Crystals of space group R3m compared by density, effective hole mass, volume per atom and elastic constant C11

The following table gives density, effective hole mass, volume per atom and elastic constant C11 for each of 19 crystals of space group R3m, as calculated at the LDA level in VASP.

```
crystal,density (g/cm³),hole mass (mₑ),volume per atom (Å³),C11 (GPa)
Hf2AgIrSn2,11.9,0.42,20.7,235
ZrHfNi2Sn2,9.6,0.59,18.0,259
MoAsBr,7.2,1.06,19.3,173
HfSi4GeN8,6.1,0.70,9.3,539
Zn5TeSe4,5.6,0.24,22.7,114
Zn3CdSe3S,5.4,0.24,22.2,112
MgHgS2,5.1,0.26,23.3,95
ZnSiN2,4.9,0.65,10.2,358
AlIn4As2P3,4.9,0.10,24.8,120
AlGaSbAs,4.8,0.12,25.1,120
AlGa4As3P2,4.6,0.15,21.2,154
Be3CdSe3S,4.6,0.47,18.3,132
Al3Ga2As5,4.4,0.16,22.3,140
Al2In3AsP4,4.2,0.19,23.3,130
Al2SbAs,4.1,0.19,25.6,114
AlGa4P5,3.9,0.23,19.7,171
RbKIBr,3.6,1.09,38.4,27
AlBN2,3.4,0.89,8.0,457
Al5AsP4,2.7,0.36,20.6,157
```

At the upper end of the elastic constant C11 column stands HfSi4GeN8 with 539 GPa. At the lower end stands RbKIBr with 27 GPa. When the crystals are compared pairwise, the one with the higher elastic constant C11 mostly has the smaller volume per atom. Not every pair follows the rule. For Hf2AgIrSn2 the elastic constant C11 is 235 GPa and for Be3CdSe3S it is 132 GPa, yet the volume per atom of Hf2AgIrSn2 (20.7 Å³) is larger than that of Be3CdSe3S (18.3 Å³). A further exception appears for AlIn4As2P3 and Zn3CdSe3S. Here AlIn4As2P3 has a higher elastic constant C11, 120 GPa compared with 112 GPa, but a volume per atom that is larger, 24.8 Å³ compared with 22.2 Å³. Among the entries, 3 contain nitrogen. Their mean elastic constant C11 is 451 GPa, compared with 141 GPa for the rest.